### Outward shift of the neighbours and defect formation energy for a set of point defects in crystals that contain carbon

Calculations with PET-OMat-S, carried out in UPET, yielded the outward shift of the neighbours and defect formation energy of the 10 point defects in crystals that contain carbon shown in the table.

| crystal | crystal structure | defect | mean outward shift of neighbours (Å) | defect formation energy (eV) |
|---|---|---|---|---|
| TaNb3C4 | P-6m2 | Ta-on-Nb antisite (site 2 of 2), cell of 32 atoms | -0.02 | -0.15 |
| TaNbC | P3m1 | Nb vacancy, cell of 26 atoms | 0.07 | 4.20 |
| Ta2Nb4C3 | Cm | Nb vacancy (site 1 of 4), cell of 26 atoms | 0.06 | 4.14 |
| KLaC4 | C2 | C vacancy (5-fold site), cell of 23 atoms | -0.22 | 2.69 |
| Si6GeC5 | Cm | Ge-on-C antisite (site 1 of 5), cell of 24 atoms | 0.28 | 2.87 |
| Hf2TiWC4 | C2/m | W vacancy, cell of 31 atoms | 0.08 | 5.40 |
| Ti3NbAl2C2 | P3m1 | Ti vacancy (site 2 of 3), cell of 31 atoms | 0.09 | 5.10 |
| HfTiC2 | R-3m | Hf vacancy, cell of 27 atoms | 0.09 | 8.60 |
| Hf2Nb2PC2N | I4/mmm | P vacancy, cell of 31 atoms | -0.09 | -0.25 |
| Si4SnC5 | I-4 | Sn-on-C antisite (next to 4 Si), cell of 40 atoms | 0.40 | 6.27 |

As a rule, crystals whose outward shift of the neighbours is larger also have a higher defect formation energy. An exception is formed by the Ge-on-C antisite in Si6GeC5 and the W vacancy in Hf2TiWC4: the Ge-on-C antisite in Si6GeC5 has the larger outward shift of the neighbours (0.28 Å against 0.08 Å), yet its defect formation energy is lower (2.87 eV against 5.40 eV). Among the crystals listed, the Sn-on-C antisite in Si4SnC5 has the largest outward shift of the neighbours, at 0.40 Å, and the C vacancy in KLaC4 the smallest, at -0.22 Å. Defect energies are stated for neutral defects, with atoms exchanged with the pure elements.